For 8 crystals of four elements, the table reports the mean nearest-neighbour distance, formation energy and density. These are calculated values: UPET was used with PET-OMat-S throughout. The column with the mean atomic mass is derived from the formula of each crystal rather than calculated.

```
crystal      structure  mean nearest-neighbour distance (Å)  mean atomic mass (u)  formation energy (eV/atom)  density (g/cm³)
Ta3Nb3As5P          Cm                                2.600                 102.3                       -0.65              9.7
PtRu3Si3Ge          Pm                                2.445                  81.9                       -0.53              9.5
InCo3NiCu3       P-6m2                                2.517                  67.6                        0.17              9.0
Fe2NiPdB2         Fmm2                                2.188                  49.7                       -0.12              8.5
SnPb5Se2S4          P1                                2.951                 120.1                       -0.53              7.2
BaAg2SnSe4        I222                                2.682                  98.5                       -0.74              5.5
HfTaSi8C10          Cm                                1.915                  35.2                       -0.11              5.1
Al3InAs2P2  I2_12_12_1                                2.442                  50.9                       -0.46              3.6
```

Of all crystals in the table, InCo3NiCu3 has the highest formation energy (0.17 eV/atom) and BaAg2SnSe4 the lowest (-0.74 eV/atom). Looking at the mean atomic mass and the formation energy side by side, one tends to fall as the other rises. Compare InCo3NiCu3 with Fe2NiPdB2. Although InCo3NiCu3 has the higher mean atomic mass (67.6 u, against 49.7 u for Fe2NiPdB2), its formation energy of 0.17 eV/atom is higher than the -0.12 eV/atom of Fe2NiPdB2.